**Data: surface energy and mean nearest-neighbour distance of films with (11-20) faces**

For each of 8 films with (11-20) faces, the table gives surface energy and mean nearest-neighbour distance. These are PET-OMat-S results obtained with UPET 0.3.1.

\begin{tabular}{lrrrr}
\hline
crystal & crystal structure & film & surface energy (J/m²) & mean nearest-neighbour distance (Å) \\
\hline
SnPbTeS(11-20) & R3m & 4.4 Å & 0.1 & 2.763 \\
MgZnHgTe3(11-20) & P3m1 & 9.0 Å & 0.2 & 2.712 \\
Li2Zn2AsP(11-20) & R3m & 8.3 Å & 0.5 & 2.453 \\
CaSi2(11-20) & R-3m & 5.8 Å & 0.8 & 2.565 \\
ScGaN2(11-20) & P3m1 & 6.7 Å & 1.3 & 1.943 \\
Al3Co(11-20) & R-3m & 8.4 Å & 1.3 & 2.491 \\
Al4C3(11-20) & R-3m & 5.0 Å & 1.9 & 1.954 \\
TiTaC2(11-20) & R-3m & 9.3 Å & 3.3 & 2.134 \\
\hline
\end{tabular}

Mean nearest-neighbour distance and surface energy tend to move in opposite directions: where mean nearest-neighbour distance is larger, surface energy is mostly lower. TiTaC2(11-20) and ScGaN2(11-20) depart from this. The mean nearest-neighbour distance of TiTaC2(11-20) is larger (2.134 Å against 1.943 Å), but its surface energy is higher (3.3 J/m² against 1.3 J/m²). Mean nearest-neighbour distance: maximum 2.763 Å (SnPbTeS(11-20)), minimum 1.943 Å (ScGaN2(11-20)).